## The band gap and density of crystals that contain selenium

The values in the table below are the band gap and density of 19 crystals that contain selenium, calculated with PBEsol using VASP.

```
crystal     structure  band gap (eV)  density (g/cm³)
Mg8TeSe4S3       R-3m            1.3              3.8
Sc2Cu2SeS3         C2            1.1              3.9
ZnBe3Se2S2       P3m1            3.0              3.9
MgSc2Se4       spinel            1.0              4.2
Ba5SeS4          C2/m            1.9              4.6
BeSe4S            I-4            0.0              4.7
Li3Fe3Se4          Cm            0.0              4.8
Al4GaHgSe8      F-43m            0.0              5.3
BaZrSe3          Pnma            0.3              5.8
GaCuSeS        P4/mmm            0.0              6.1
Pb2TeSe           R3m            0.4              6.5
HfAg4Se2S2    P-42_1m            0.9              6.6
TlAgSe2         I-42d            0.0              6.9
CdSe        rock salt            0.0              7.1
ZrHf3Se8        I-42m            0.6              7.5
Hg5PbSe3S3         Cm            0.0              7.6
Hg4Te2SeS         R3m            0.0              7.9
AgSe        rock salt            0.0              7.9
GaHgSe2          R-3m            0.0              8.4
```

The density and the band gap broadly run against each other here, so that a higher density usually comes with a smaller band gap. Not every pair fits, though. ZrHf3Se8 has a density of 7.5 g/cm³ and BeSe4S one of 4.7 g/cm³, so ZrHf3Se8 is the one with the higher density, and still its band gap of 0.6 eV is larger than the 0.0 eV of BeSe4S. A further case is HfAg4Se2S2 set against Li3Fe3Se4. Even though the density of HfAg4Se2S2 (6.6 g/cm³) is higher than that of Li3Fe3Se4 (4.8 g/cm³), its band gap is larger, at 0.9 eV compared with 0.0 eV for Li3Fe3Se4. The mean density is 7.3 g/cm³ for the 4 crystals that contain mercury and 5.6 g/cm³ for all the others.